**Values of band gap, longitudinal speed of sound, elastic constant C11 and Debye temperature for crystals that contain antimony**

Below are 7 crystals that contain antimony with their band gap, longitudinal speed of sound, elastic constant C11 and Debye temperature. All values were calculated with rev-vdW-DF2 using CP2K 2026.2.

```
crystal      structure  band gap (eV)  longitudinal speed of sound (km/s)  C11 (GPa)  elastic Debye temperature (K)
BaLiSb           P-6m2            0.6                                 3.6         65                          223.7
AlSb       zinc blende            1.2                                 4.6         76                          282.1
ScNiSb    half-Heusler            0.3                                 5.4        198                          393.0
ScPtSb    half-Heusler            0.6                                 4.5        174                          286.8
BSb        zinc blende            0.8                                 5.9        181                          465.9
InSb       zinc blende            0.0                                 3.4         53                          180.5
BaMg2Sb2         P-3m1            1.0                                 4.0         69                          242.7
```

Among these, ScNiSb has the highest elastic constant C11 (198 GPa) and InSb has the lowest elastic constant C11 (53 GPa). There is a general tendency here: the elastic constant C11 is mostly higher where the Debye temperature is higher.

Compare BSb with ScNiSb. Although the Debye temperature of BSb is higher (465.9 K against 393.0 K), its elastic constant C11 is lower, at 181 GPa against 198 GPa. With a Debye temperature of 282.1 K for AlSb and 286.8 K for ScPtSb, the two are almost level, yet their values of elastic constant C11 differ clearly, at 76 GPa and 174 GPa.